# Table of crystals that contain titanium with computed mean nearest-neighbour distance and density

We computed mean nearest-neighbour distance and density with r2SCAN in VASP 6.6.1 for 7 crystals that contain titanium, and the table gives the results. The mean atomic mass in the table is not a calculated result: it follows directly from the chemical formula.

```json
[
  {"crystal": "Hf2TiMoO8 (Pmm2)", "mean nearest-neighbour distance (Å)": 2.006, "density (g/cm³)": 8.34, "mean atomic mass (u)": 52},
  {"crystal": "TiPd (R-3m)", "mean nearest-neighbour distance (Å)": 2.743, "density (g/cm³)": 8.16, "mean atomic mass (u)": 77},
  {"crystal": "Ti3Nb2N5 (R-3m)", "mean nearest-neighbour distance (Å)": 2.143, "density (g/cm³)": 6.62, "mean atomic mass (u)": 40},
  {"crystal": "ZrTi7Si8 (Pmmm)", "mean nearest-neighbour distance (Å)": 2.643, "density (g/cm³)": 4.54, "mean atomic mass (u)": 41},
  {"crystal": "Ba2TiTaO6 (Fm-3m)", "mean nearest-neighbour distance (Å)": 2.191, "density (g/cm³)": 7.47, "mean atomic mass (u)": 60},
  {"crystal": "TiAlRu (Amm2)", "mean nearest-neighbour distance (Å)": 2.583, "density (g/cm³)": 6.34, "mean atomic mass (u)": 59},
  {"crystal": "Ti3GeO8 (P312)", "mean nearest-neighbour distance (Å)": 1.779, "density (g/cm³)": 2.11, "mean atomic mass (u)": 29}
]
```

Of all entries, TiPd has the largest mean nearest-neighbour distance, at 2.743 Å, and Ti3GeO8 the smallest, at 1.779 Å. There is a clear tendency in the table for a higher mean atomic mass to come with a larger mean nearest-neighbour distance. Look at Ba2TiTaO6 and ZrTi7Si8 to see that the rule is not strict: Ba2TiTaO6 has a higher mean atomic mass (60 u against 41 u), but a smaller mean nearest-neighbour distance (2.191 Å against 2.643 Å).